For 8 crystals of space group Cm, the longitudinal speed of sound, shear modulus, bulk modulus and Debye temperature were calculated with MACE-MPA-0. The calculations were done in MACE 0.3.16. The table shows the results.

```
crystal,longitudinal speed of sound (km/s),shear modulus (GPa),bulk modulus (GPa),elastic Debye temperature (K)
Ta4Nb2C3,5.79,107,276.29,405.54
Zr3NbWMoN6,6.89,105,275.02,512.25
FeCo3Ni6Ru2,5.97,99,202.32,475.43
HfGe2SnO8,6.07,60,152.73,442.06
Li3AlGa2O6,6.24,41,84.43,506.48
Al2GaAs3,5.50,35,77.97,337.41
Al4B2As5P,5.69,34,76.90,368.82
Ga4Sb2AsP,4.35,30,55.52,274.58
```

Zr3NbWMoN6 has a longitudinal speed of sound of 6.89 km/s. This is the highest longitudinal speed of sound in the table. Ga4Sb2AsP has the lowest longitudinal speed of sound, at 4.35 km/s. The columns for Debye temperature and longitudinal speed of sound show a trend. The longitudinal speed of sound mostly increases as the Debye temperature increases.

The trend does not hold for FeCo3Ni6Ru2 and HfGe2SnO8. FeCo3Ni6Ru2 has a Debye temperature of 475.43 K, while HfGe2SnO8 has 442.06 K. However, FeCo3Ni6Ru2 has a longitudinal speed of sound of 5.97 km/s, which is lower than the 6.07 km/s of HfGe2SnO8. The 3 crystals that contain arsenic have a mean longitudinal speed of sound of 5.18 km/s. The other crystals have a mean longitudinal speed of sound of 6.19 km/s.